For this exercise we took 17 crystals that contain tantalum and calculated their volume per atom and formation energy with MACE-MPA-0, using MACE 0.3.16. The results are in the table. The column with the mean atomic mass was taken from the formulas, not from the calculations.

```
crystal        structure  mean atomic mass (u)  volume per atom (Å³)  formation energy (eV/atom)
ZrTaZnPt            P4mm                133.16                  17.5                     -0.3556
TaAs         zinc blende                127.94                  24.6                      0.5066
Ta2SiGe             Pmm2                115.65                  16.0                     -0.1919
Ba2TaBiSe6         Fm-3m                113.84                  31.6                     -1.0220
Ta3Ru3SiGe2          P-6                113.27                  15.4                     -0.4545
TaNb2Ru9           P-3m1                106.37                  15.1                     -0.1410
HfTaC2             P-6m2                 95.87                  13.7                     -0.6043
Ta3Nb2C5              Cm                 78.87                  11.7                     -0.2361
TaNbCo6            P-6m2                 78.43                  12.2                     -0.1853
Ta2Ag2P3Cl3         Amm2                 77.69                  19.5                     -0.4240
ScTaPb2O6         P4/mmm                 73.63                  13.8                     -2.4841
TaNb2N3            P-62m                 68.13                  10.9                     -1.0866
SrTaNO2           Pmc2_1                 62.91                  13.6                     -2.5341
Ta3Al2SiC5            P1                 62.27                  11.4                     -0.0463
Ta2Al12WMo          Pmmm                 60.34                  14.9                     -0.3019
LaLuTaNbO8            P2                 59.64                  13.2                     -3.3443
TaAlGe2O6         P4/mmm                 44.92                  12.0                     -2.1149
```

Looking down the volume per atom column, we found the largest value for Ba2TaBiSe6 (31.6 Å³) and the smallest for TaNb2N3 (10.9 Å³). When we sorted the crystals by mean atomic mass, the volume per atom mostly rose along with it: where the mean atomic mass was higher, the volume per atom was usually larger too. The trend breaks for Ta3Nb2C5 and Ta2Al12WMo. Although the mean atomic mass of Ta3Nb2C5 is higher (78.87 u, compared with 60.34 u for Ta2Al12WMo), the volume per atom of Ta3Nb2C5 is smaller (11.7 Å³, compared with 14.9 Å³). With a mean atomic mass of 113.84 u, Ba2TaBiSe6 was almost level with Ta3Ru3SiGe2 at 113.27 u. The volume per atom, however, was 31.6 Å³ for Ba2TaBiSe6 and 15.4 Å³ for Ta3Ru3SiGe2.